# Calculated mean nearest-neighbour distance and bulk modulus of crystals of space group Pc

This entry collects calculated values of the mean nearest-neighbour distance and bulk modulus for 8 crystals of space group Pc. All calculations were carried out in UPET at the PET-OMat-S+D3(BJ) level.

| crystal | mean nearest-neighbour distance (Å) | bulk modulus (GPa) |
|---|---|---|
| Mg2GeSnN4 | 1.97 | 135.5 |
| YInTe2Cl2 | 2.68 | 15.3 |
| NaIn2AgSe4 | 2.63 | 38.9 |
| GeSeS | 2.29 | 23.0 |
| Zn2GeSnN4 | 1.94 | 154.0 |
| Ga2Cu2SeS3 | 2.29 | 80.5 |
| Mg2SiSnN4 | 1.90 | 141.9 |
| Sn2Se3S | 2.66 | 37.7 |

A tendency can be seen for the mean nearest-neighbour distance to be smaller in those crystals whose bulk modulus is higher. One departure from this pattern concerns NaIn2AgSe4 and GeSeS. The bulk modulus of NaIn2AgSe4 is higher (38.9 GPa against 23.0 GPa), while its mean nearest-neighbour distance is larger (2.63 Å against 2.29 Å). The largest mean nearest-neighbour distance in the table belongs to YInTe2Cl2 (2.68 Å), the smallest to Mg2SiSnN4 (1.90 Å).